### Distance to the site's neighbours and maximum gap near the Fermi level across point defects in crystals that contain silicon

Calculated values of distance to the site's neighbours and maximum gap near the Fermi level for 14 point defects in crystals that contain silicon follow. All runs used r2SCAN in VASP.

\begin{tabular}{lrrrr}
\hline
crystal & crystal structure & defect & mean distance to neighbours (Å) & max. gap near the Fermi level (eV) \\
\hline
SiTe2 & – & Sb-doped, sheet, cell of 24 atoms & 2.8941 & 1.06 \\
CdSiP2 & I-42d & Sn-doped, cell of 32 atoms & 2.6861 & 0.53 \\
Si2Ge & C2/m & Bi-doped, cell of 24 atoms & 2.6425 & 0.26 \\
Si7Ge & P-43m & Ga-doped, cell of 32 atoms & 2.3850 & 0.57 \\
Si4Ge3 & Cm & 12.5\% P & 2.3727 & 0.49 \\
Si13Ge & Cm & 7.69\% P & 2.3190 & 0.54 \\
Ca2SiCO6 & R32 & Lu-doped, cell of 40 atoms & 2.2545 & 4.33 \\
SiGe5N8 & Pm & 20\% Ce & 2.2330 & 1.65 \\
In2SiGeO7 & Cm & Cl-doped, cell of 33 atoms & 2.2020 & 2.63 \\
TiSiC2 & P6\_3mc & In-doped, cell of 32 atoms & 2.1916 & 1.07 \\
HfSiO4 & Cmmm & Sc-doped, cell of 24 atoms & 2.0762 & 2.70 \\
SiO2 & P3\_221 & 16.7\% Sb & 1.9738 & 2.59 \\
SiC & P6\_3mc & N-doped, cell of 32 atoms & 1.9194 & 1.79 \\
SrSi6N8 & Imm2 & 12.5\% C & 1.7854 & 1.80 \\
\hline
\end{tabular}

The largest maximum gap near the Fermi level belongs to Lu-doped Ca2SiCO6, the smallest to Bi-doped Si2Ge. The distance to the site's neighbours tends to be smaller where the maximum gap near the Fermi level is larger. Compare Lu-doped Ca2SiCO6 and N-doped SiC: the maximum gap near the Fermi level is 4.33 eV against 1.79 eV, the distance to the site's neighbours 2.2545 Å against 1.9194 Å, so Lu-doped Ca2SiCO6 combines a larger maximum gap near the Fermi level with a distance to the site's neighbours that is larger. Likewise, Sb-doped SiTe2 has a larger maximum gap near the Fermi level than Si4Ge3 with 12.5% P (1.06 eV against 0.49 eV), while its distance to the site's neighbours is larger: 2.8941 Å against 2.3727 Å. The 4 crystals that contain oxygen have a mean maximum gap near the Fermi level of 3.06 eV, the others one of 0.98 eV.